# Computed gap between filled and empty levels and maximum atomic spin moment for point defects in crystals that contain manganese

Using PBE+U in SIESTA 5.4.2, we calculated the gap between filled and empty levels and maximum atomic spin moment of 7 point defects in crystals that contain manganese, and the results are listed below. The geometries come from an earlier relaxation with PBEsol.

```json
[
  {"crystal": "RbMnF3", "crystal structure": "cubic perovskite", "defect": "Cr-doped, cell of 40 atoms", "gap between filled and empty levels (eV)": 2.151, "max. spin moment of an atom (μB)": 4.7},
  {"crystal": "MnNiF4", "crystal structure": "Cmmm", "defect": "F vacancy (next to 1 Mn and 2 Ni), cell of 23 atoms", "gap between filled and empty levels (eV)": 0.973, "max. spin moment of an atom (μB)": 4.7},
  {"crystal": "Cs2MnF6", "crystal structure": "Fm-3m", "defect": "Cs vacancy, cell of 35 atoms", "gap between filled and empty levels (eV)": 0.000, "max. spin moment of an atom (μB)": 2.7},
  {"crystal": "Mn2BiSbO6", "crystal structure": "R3", "defect": "Sb-on-Mn antisite (site 2 of 2), cell of 30 atoms", "gap between filled and empty levels (eV)": 0.000, "max. spin moment of an atom (μB)": 4.4},
  {"crystal": "SrMnSbF", "crystal structure": "P4/nmm", "defect": "Fe-doped, cell of 32 atoms", "gap between filled and empty levels (eV)": 0.000, "max. spin moment of an atom (μB)": 4.5},
  {"crystal": "MnCr2O4", "crystal structure": "spinel", "defect": "Mn vacancy (site 2 of 2), cell of 27 atoms", "gap between filled and empty levels (eV)": 0.000, "max. spin moment of an atom (μB)": 4.5},
  {"crystal": "Mn2ZnO4", "crystal structure": "I4_1/amd", "defect": "Li interstitial, cell of 29 atoms", "gap between filled and empty levels (eV)": 0.000, "max. spin moment of an atom (μB)": 4.1}
]
```

In most cases, the crystals with a larger gap between filled and empty levels also show a larger maximum atomic spin moment.